Calculated band gaps for crystals that contain sulfur

Table of band gaps, calculated with HSE06 in VASP, covering 11 crystals that contain sulfur. Structures were relaxed beforehand with r2SCAN. Mean atomic mass comes straight from the formula, not from the calculations.

```
crystal	band gap (eV)	mean atomic mass (u)
Mg2SeS (P3m1)	3.9	39.9
Zn2SeS (P3m1)	2.6	60.4
Pb4TeSe2S (P4/mmm)	0.6	143.3
Zr2Hf2SeS7 (Cm)	1.1	70.2
ZnCd3S4 (P-43m)	2.3	66.4
ZnCu2GeS4 (I-4)	2.0	49.2
Ca3SeS2 (P-3m1)	3.1	43.9
ZrPdTe2S2 (P2/m)	0.0	86.2
TiCu2HgS4 (I-42m)	1.3	63.0
Ga2CuPS2 (I-4m2)	1.6	49.7
AlHgSbS (R3m)	0.4	95.3
```

Of all entries, Mg2SeS shows the largest band gap (3.9 eV) and ZrPdTe2S2 the smallest (0.0 eV). Where the band gap is larger, the mean atomic mass tends to be lower. Zn2SeS goes against this: its band gap is larger than that of ZnCu2GeS4 (2.6 eV against 2.0 eV), yet its mean atomic mass of 60.4 u is higher than the 49.2 u of ZnCu2GeS4.